Here we turn to 8 point defects in crystals that contain gallium. Their maximum shift of a host atom and outward shift of the neighbours, as listed in the table, come from calculations with GFN1-xTB performed in tblite 0.8.0.

| crystal | crystal structure | defect | max. shift of a host atom (Å) | mean outward shift of neighbours (Å) |
|---|---|---|---|---|
| AlGaAsP | Pmm2 | As-on-Al antisite (site 3 of 3), cell of 24 atoms | 0.2 | 0.18 |
| Al2GaAs3 | P3m1 | As-on-Al antisite (site 2 of 2), cell of 24 atoms | 0.3 | 0.16 |
| AlGa5As6 | P3m1 | As-on-Ga antisite (site 3 of 5), cell of 36 atoms | 0.4 | 0.13 |
| AlGa2As3 | Imm2 | As-on-Ga antisite, −1% biaxial strain in the (001) plane, cell of 30 atoms | 0.5 | 0.10 |
| Al2Ga3SbAs4 | Imm2 | Ga-on-Al antisite (next to 2 As and 2 Sb), cell of 30 atoms | 0.1 | 0.08 |
| AlGa3O6 | Cm | O vacancy (site 5 of 6), cell of 29 atoms | 0.8 | -0.15 |
| Al2Ga4As3P3 | Cm | P vacancy (site 1 of 3), cell of 35 atoms | 0.6 | -0.18 |
| GaAlAs2 | Cm | As vacancy (site 1 of 8), cell of 31 atoms | 0.7 | -0.28 |

Where the maximum shift of a host atom is larger, the outward shift of the neighbours is usually smaller. Counter to this trend, the maximum shift of a host atom of the As-on-Al antisite in Al2GaAs3 (0.3 Å) is larger than that of the Ga-on-Al antisite in Al2Ga3SbAs4 (0.1 Å), and yet the outward shift of the neighbours of the As-on-Al antisite in Al2GaAs3 (0.16 Å) is larger than that of the Ga-on-Al antisite in Al2Ga3SbAs4 (0.08 Å). No crystal in the table exceeds the As-on-Al antisite in AlGaAsP in outward shift of the neighbours (0.18 Å), and none falls below the As vacancy in GaAlAs2 (-0.28 Å).